Crystals that contain selenium: density, extinction coefficient at 193 nm and volume per atom

The table lists the calculated density, extinction coefficient at 193 nm and volume per atom of 10 crystals that contain selenium, obtained with r2SCAN+rVV10 in VASP 6.6.1. Mean atomic mass is fixed by the formula and needs no calculation.

| crystal | structure | mean atomic mass (u) | density (g/cm³) | extinction coefficient at 193 nm | volume per atom (Å³) |
|---|---|---|---|---|---|
| Se2C | Cmce | 56.65 | 3.3 | 0.513 | 28.341 |
| Bi3SbTe4Se2 | Pm | 141.70 | 7.2 | 1.089 | 32.646 |
| TiSe5 | Cmcm | 73.79 | 5.0 | 1.450 | 24.367 |
| CuAgHgSiSe4 | I-4 | 89.50 | 6.2 | 1.632 | 23.782 |
| ZnGeSe | P3m1 | 72.33 | 6.2 | 1.743 | 19.323 |
| ZnCuAgSiSe4 | I-4 | 72.60 | 5.4 | 1.782 | 22.329 |
| HgGeSe | P3m1 | 117.40 | 7.8 | 1.970 | 25.009 |
| WSe2 | P6_3/mmc | 113.93 | 9.2 | 2.391 | 20.670 |
| Se2C | P6_3/mmc | 56.65 | 5.7 | 2.499 | 16.525 |
| Se2C | CdI2 type | 56.65 | 5.6 | 2.639 | 16.825 |

Of the crystals listed, Se2C (CdI2 type) has the highest extinction coefficient at 193 nm (2.639) and Se2C (Cmce) the lowest extinction coefficient at 193 nm (0.513). The extinction coefficient at 193 nm broadly runs against the volume per atom: crystals whose volume per atom is larger mostly have a lower extinction coefficient at 193 nm. HgGeSe departs from this: its volume per atom is larger than that of CuAgHgSiSe4 (25.009 Å³ against 23.782 Å³), yet its extinction coefficient at 193 nm is higher (1.970 against 1.632). Such calculations leave open whether every one of these crystals can be made, and some are known only on paper.